The band gap and surface energy of 13 films that contain lead were calculated with PBEsol, using Quantum ESPRESSO 7.5, and are given in the table.

| crystal | crystal structure | film | band gap (eV) | surface energy (J/m²) |
|---|---|---|---|---|
| CaPbF4(010) | P2_1/m | 7.5 Å | 4.7 | 0.424 |
| PbCl2(100) | Pnma | 15.1 Å | 2.8 | 0.414 |
| Pb2O3(010) | Cmcm | 5.5 Å | 1.6 | 0.366 |
| PbI2(001) | rutile | 7.1 Å | 1.6 | 0.218 |
| Pb5Se3S2(100) | I4/mmm | 4.3 Å | 1.6 | 0.265 |
| Cd2Pb3Te2S3(11-20) | R3m | 8.4 Å | 1.0 | 0.285 |
| Pb6SeS5(10-10) | P-3m1 | 7.3 Å | 0.9 | 0.433 |
| Pb6Te3Se2S(010) | C2/m | 19.9 Å | 0.4 | 0.407 |
| Pb2SeS(11-20) | R-3m | 10.6 Å | 0.0 | 0.523 |
| BaHgPb(001) | C2/m | 12.2 Å | 0.0 | 0.486 |
| CdPb(11-20) | R-3m | 11.8 Å | 0.0 | 0.437 |
| YGaPb(10-10) | P-62m | 13.3 Å | 0.0 | 0.852 |
| La3Pb7(100) | Cmmm | 4.8 Å | 0.0 | 0.816 |

On the whole, surface energy runs against band gap: the larger the band gap, the lower the surface energy, with exceptions. One exception: the band gap of CaPbF4(010) is larger than that of Cd2Pb3Te2S3(11-20), 4.7 eV against 1.0 eV, yet its surface energy, 0.424 J/m², is higher than 0.285 J/m².

The same holds for PbCl2(100) and Pb2O3(010), with 2.8 eV and 1.6 eV for band gap, and 0.414 J/m² and 0.366 J/m² for surface energy. So PbCl2(100) combines the larger band gap with the higher surface energy. The surface energy of YGaPb(10-10), 0.852 J/m², is the highest in the table. That of PbI2(001), 0.218 J/m², is the lowest.